We calculate the mean nearest-neighbour distance and net spin moment per atom of 8 films with (110) faces with PBE, using the unnamed code, and collect the results in the table below.

```
crystal         crystal structure                     film  mean nearest-neighbour distance (Å)  net moment per atom (μB)
NaFeF3(110)                  Cmcm                    6.0 Å                               2.0333                     0.800
Cs2TlMoF6(110)              Fm-3m                    6.8 Å                               2.2913                     0.300
Fe2Co3Ru(110)                   –  12 Å, Ru at the surface                               2.4400                     2.074
Fe4Co(110)                   I4/m                   13.5 Å                               2.4441                     2.471
Ti2MnCo(110)               P4/mmm                    4.2 Å                               2.4155                     0.375
Fe2PdPt(110)                 Pmmm                    6.6 Å                               2.6319                     1.727
FeCo(110)               CsCl type                    6.0 Å                               2.4268                     2.261
HfVO4(110)                 I4_1md                    7.1 Å                               1.8841                     0.167
```

As the mean nearest-neighbour distance rises, the net spin moment per atom tends to rise too. Fe2PdPt(110) and FeCo(110) go against the tendency. The mean nearest-neighbour distance of Fe2PdPt(110) is larger (2.6319 Å, compared with 2.4268 Å), and still its net spin moment per atom is smaller: 1.727 μB compared with 2.261 μB. Ti2MnCo(110) and FeCo(110) have nearly the same mean nearest-neighbour distance (2.4155 Å and 2.4268 Å) but clearly different net spin moments per atom: 0.375 μB and 2.261 μB.